## Crystals of three elements, density of states near the Fermi level and Fermi velocity

For 17 crystals of three elements we now have density of states near the Fermi level and Fermi velocity, calculated at the vdW-DF-cx level in SIESTA. They are all in the table.

```
crystal     structure  DOS within 0.2 eV of the Fermi level (states/eV per atom)  mean Fermi velocity (×10⁵ m/s)
Mn2CoNi          P2/m                                                        1.6                           1.915
V2MnNi         P4/mmm                                                        1.3                           2.335
CoRuSi   half-Heusler                                                        1.0                           2.257
La2AlCu        P4/mmm                                                        0.9                           3.253
Co2PI           P-6m2                                                        0.8                           2.906
TaVW2          P4/mmm                                                        0.8                           5.915
TiNbB            P3m1                                                        0.7                           2.735
NbSbBr           P3m1                                                        0.7                           3.513
CrMoN2           Pmm2                                                        0.6                           3.557
InNi2Sb         P-6m2                                                        0.5                           6.219
InAuSn2         P-3m1                                                        0.4                           9.327
Li2InRh         F-43m                                                        0.4                           7.418
HgPbS2           Amm2                                                        0.3                           3.716
Li2CuBi       Heusler                                                        0.3                           7.261
LiMgBi   half-Heusler                                                        0.3                           6.301
MnNiSb   half-Heusler                                                        0.2                           8.026
AlInO2         P4/mmm                                                        0.2                           3.557
```

There is a general tendency for a higher density of states near the Fermi level to come with a lower Fermi velocity. Compare InAuSn2 with AlInO2: density of states near the Fermi level is 0.4 states/eV per atom and 0.2 states/eV per atom, Fermi velocity is 9.327 ×10⁵ m/s and 3.557 ×10⁵ m/s. So InAuSn2 has the higher density of states near the Fermi level but the higher Fermi velocity. Mean density of states near the Fermi level: 1.1 states/eV per atom for the 3 crystals that contain cobalt, 0.5 states/eV per atom for all others.